Data brief: mean nearest-neighbour distance and density of states near the Fermi level of crystals that contain hafnium

For 12 crystals that contain hafnium, the mean nearest-neighbour distance and density of states near the Fermi level were calculated with PBEsol using GPAW 26.7.0. The results are tabulated below. No calculation was needed for the mean atomic mass, which followed from the formula.

| crystal | mean nearest-neighbour distance (Å) | mean atomic mass (u) | DOS within 0.2 eV of the Fermi level (states/eV per atom) |
|---|---|---|---|
| HfV2SiC4 (P3m1) | 1.945 | 45 | 0.6 |
| HfNbO4 (I-4m2) | 2.042 | 56 | 0.7 |
| HfTiNb2C4 (C2/m) | 2.201 | 58 | 0.3 |
| ZrHf2TiN4 (C2/m) | 2.204 | 69 | 0.4 |
| HfTaMoSi6 (P2) | 2.557 | 69 | 0.3 |
| HfSnS4 (P-4m2) | 2.501 | 71 | 0.1 |
| HfNbCN (P-6m2) | 2.149 | 74 | 0.4 |
| HfSi2Ge3 (I-4m2) | 2.450 | 75 | 0.4 |
| HfTiCu3 (P4mm) | 2.602 | 83 | 0.5 |
| HfAl2W3C2 (P3m1) | 2.290 | 101 | 0.4 |
| Hf2GaSi (Pmn2_1) | 2.599 | 114 | 0.5 |
| KYHf2Te6 (Amm2) | 2.906 | 125 | 0.2 |

A higher mean atomic mass tended to go with a larger mean nearest-neighbour distance. Against this, HfAl2W3C2 had a higher mean atomic mass than HfTaMoSi6 (101 u and 69 u), while its mean nearest-neighbour distance was smaller (2.290 Å and 2.557 Å). Across the table, the mean nearest-neighbour distance ranged from 1.945 Å for HfV2SiC4 to 2.906 Å for KYHf2Te6.